# Calculated lattice parameter a and density of states near the Fermi level for crystals of space group R32 that contain aluminium

The table lists the lattice parameter a and density of states near the Fermi level of 7 crystals of space group R32 that contain aluminium, all calculated with HSE06 in the unnamed code.

```
crystal    a (Å)  DOS within 0.2 eV of the Fermi level (states/eV per atom)
Al5W       4.913                                                        0.2
Al5Mo      4.916                                                        0.2
TiAl5      4.993                                                        0.3
TaAl5      5.024                                                        0.2
Al2Ru3Mo3  6.863                                                        0.4
Al2W3Mo3   6.989                                                        0.4
Nb3Al2Mo3  7.152                                                        0.7
```

As the lattice parameter a grows, the density of states near the Fermi level tends to grow with it, though not in every case. An exception appears between TaAl5 (lattice parameter a 5.024 Å, density of states near the Fermi level 0.2 states/eV per atom) and TiAl5 (lattice parameter a 4.993 Å, density of states near the Fermi level 0.3 states/eV per atom). The lattice parameter a is larger for TaAl5, but its density of states near the Fermi level is lower. At the top of the lattice parameter a range stands Nb3Al2Mo3 with 7.152 Å. At the bottom stands Al5W with 4.913 Å.